## Change in volume per atom and distance to the site's neighbours of point defects in crystals that contain arsenic

This table lists the change in volume per atom and distance to the site's neighbours of 8 point defects in crystals that contain arsenic, calculated with SevenNet-l3i5 in SevenNet.

```
crystal      crystal structure                      defect  change in volume (%)  mean distance to neighbours (Å)
AlAs                 rock salt  Si-doped, cell of 54 atoms                  -0.1                            2.579
Al2GaIn3As6               P3m1  Bi-doped, cell of 36 atoms                   1.0                            2.810
AlGaIn2As4                 R3m  Si-doped, cell of 32 atoms                  -0.2                            2.475
AlGa2As3                 I-4m2  Si-doped, cell of 30 atoms                  -0.5                            2.423
Ga4BiAs3                  Pmm2                    8.33% Si                  -0.3                            2.436
Ge3As4                    P31c   S-doped, cell of 28 atoms                  -0.6                            2.458
BaCu4As2                  R-3m  Sn-doped, cell of 28 atoms                   1.9                            2.689
GaInAs2                   P3m1  Pb-doped, cell of 36 atoms                   2.0                            2.797
```

A larger distance to the site's neighbours goes, for most of the crystals, with a larger change in volume per atom. The tendency does not hold for Bi-doped Al2GaIn3As6 and Sn-doped BaCu4As2. Although the distance to the site's neighbours of Bi-doped Al2GaIn3As6 is larger (2.810 Å compared with 2.689 Å), its change in volume per atom, 1.0 %, is smaller than that of Sn-doped BaCu4As2, 1.9 %.